I calculated the density and mean nearest-neighbour distance of 14 crystals that contain antimony with PET-MAD-S 1.6, using UPET, and collect the results in the table below. I obtained the mean atomic mass from the chemical formula alone, not from the calculations.

| crystal | structure | density (g/cm³) | mean nearest-neighbour distance (Å) | mean atomic mass (u) |
|---|---|---|---|---|
| Au6SnSb | Pmm2 | 15.0 | 2.86 | 178 |
| In2AuSb3 | P-3m1 | 8.2 | 2.90 | 132 |
| GaSb | I-4m2 | 6.8 | 2.84 | 96 |
| GaIn4Sb3N2 | Imm2 | 6.3 | 2.31 | 92 |
| In4BiSbP2 | Pmm2 | 5.8 | 2.66 | 106 |
| Al2In4SbN5 | Cm | 5.7 | 2.04 | 59 |
| La4SbP3 | Pm-3m | 5.5 | 3.08 | 96 |
| AlIn2Sb3 | Imm2 | 5.2 | 2.72 | 104 |
| AlGa4SbAs4 | Imm2 | 5.0 | 2.48 | 73 |
| AlCdSbTe | R3m | 5.0 | 2.70 | 97 |
| MgSbF5 | P2_1/c | 4.2 | 1.99 | 34 |
| K4Ag2BiSb | Amm2 | 4.2 | 3.16 | 88 |
| B4SbP3 | P-43m | 4.1 | 2.02 | 32 |
| Al6SbP5 | Pmm2 | 2.8 | 2.40 | 37 |

I observe a general tendency for the mean atomic mass to be higher in crystals whose mean nearest-neighbour distance is larger, with some exceptions. I find a departure from this tendency in K4Ag2BiSb and In4BiSbP2. The mean nearest-neighbour distance is 3.16 Å for K4Ag2BiSb and 2.66 Å for In4BiSbP2, so it is larger for K4Ag2BiSb, yet the mean atomic mass of K4Ag2BiSb, 88 u, is lower than the 106 u of In4BiSbP2. With mean nearest-neighbour distances of 2.86 Å and 2.84 Å, Au6SnSb and GaSb are almost alike in this respect. Their mean atomic masses, however, are distinctly different: 178 u and 96 u. At 3.16 Å, the mean nearest-neighbour distance of K4Ag2BiSb is the largest in the table. The smallest mean nearest-neighbour distance, 1.99 Å, belongs to MgSbF5.